### Crystals of space group Pm: minimum direct gap and mean nearest-neighbour distance

Listed are 20 crystals of space group Pm with their minimum direct gap and mean nearest-neighbour distance, as calculated with PBE in VASP. Mean atomic masses are taken from the formulas, not from the calculations.

| crystal | minimum direct gap (eV) | mean nearest-neighbour distance (Å) | mean atomic mass (u) |
|---|---|---|---|
| Mg3CdHg2Te6 | 0.42 | 2.8344 | 113 |
| GaIn5P6 | 0.47 | 2.5123 | 69 |
| AlGaIn2As2P2 | 0.45 | 2.4703 | 67 |
| Al12SbAs9P2 | 1.29 | 2.4537 | 49 |
| Al3InAs2P2 | 1.16 | 2.4469 | 51 |
| AlGa5As3P3 | 0.95 | 2.4085 | 58 |
| La3LuO6 | 4.07 | 2.2938 | 69 |
| BaZnSeO | 0.96 | 2.2813 | 74 |
| Sc5Al3N8 | 0.46 | 2.1381 | 26 |
| Y3AlGa3InN8 | 1.57 | 2.0293 | 46 |
| ZnCdGe2O4 | 0.91 | 2.0124 | 48 |
| ZrSiC2 | 0.58 | 1.9781 | 36 |
| AlIn2AsN4 | 0.53 | 1.9622 | 48 |
| SiGeSn2O8 | 1.18 | 1.9178 | 39 |
| Al3GaO6 | 3.15 | 1.8921 | 25 |
| HfGe2N4 | 1.32 | 1.8905 | 54 |
| Si2GeSnO8 | 1.98 | 1.8506 | 31 |
| Al7BN8 | 3.92 | 1.8135 | 19 |
| HfSi2N4 | 2.49 | 1.7968 | 42 |
| Ga2BAsN4 | 1.66 | 1.7720 | 35 |

The largest mean nearest-neighbour distance is found for Mg3CdHg2Te6 and the smallest mean nearest-neighbour distance for Ga2BAsN4, at 2.8344 Å and 1.7720 Å. Crystals with a larger mean nearest-neighbour distance mostly have a higher mean atomic mass. The trend does not hold for Sc5Al3N8 and HfGe2N4. With 2.1381 Å against 1.8905 Å, the mean nearest-neighbour distance of Sc5Al3N8 is larger, while its mean atomic mass, 26 u against 54 u, is lower.